We calculated the transverse speed of sound, estimated Vickers hardness and maximum zone-centre phonon frequency without LO shift of 10 crystals of space group R3m with PET-OMAD-S, using UPET, and collected the results in the table below.

```
crystal     transverse speed of sound (km/s)  estimated Vickers hardness (GPa)  max. phonon at Γ, no LO shift (cm⁻¹)
Si4GeCN8                               5.676                              21.0                                 992.6
AlGa3Sb4                               2.271                               4.1                                 317.4
Ga3In2P5                               2.840                               5.4                                 365.0
Si4Ge4SnC                              2.853                               5.4                                 728.0
AlIn4Sb4As                             2.076                               3.5                                 309.0
Al2In2Sb3P                             2.124                               3.3                                 404.2
Al3In2P5                               3.239                               5.5                                 446.9
Al8AsP7                                4.073                               6.4                                 463.6
Ga5Sb2As2P                             2.505                               5.0                                 342.2
In5As2P3                               2.342                               4.2                                 322.7
```

There is a clear tendency here. Where the maximum zone-centre phonon frequency without LO shift is higher, the transverse speed of sound is usually higher too. Compare Al2In2Sb3P and Ga5Sb2As2P. The maximum zone-centre phonon frequency without LO shift is 404.2 cm⁻¹ for Al2In2Sb3P and 342.2 cm⁻¹ for Ga5Sb2As2P, so Al2In2Sb3P has the higher maximum zone-centre phonon frequency without LO shift. Still, its transverse speed of sound of 2.124 km/s is lower than the 2.505 km/s of Ga5Sb2As2P. The 4 crystals that contain antimony have a mean maximum zone-centre phonon frequency without LO shift of 343.2 cm⁻¹, the rest one of 553.1 cm⁻¹. Of all entries, Si4GeCN8 has the highest maximum zone-centre phonon frequency without LO shift (992.6 cm⁻¹) and AlIn4Sb4As the lowest maximum zone-centre phonon frequency without LO shift (309.0 cm⁻¹).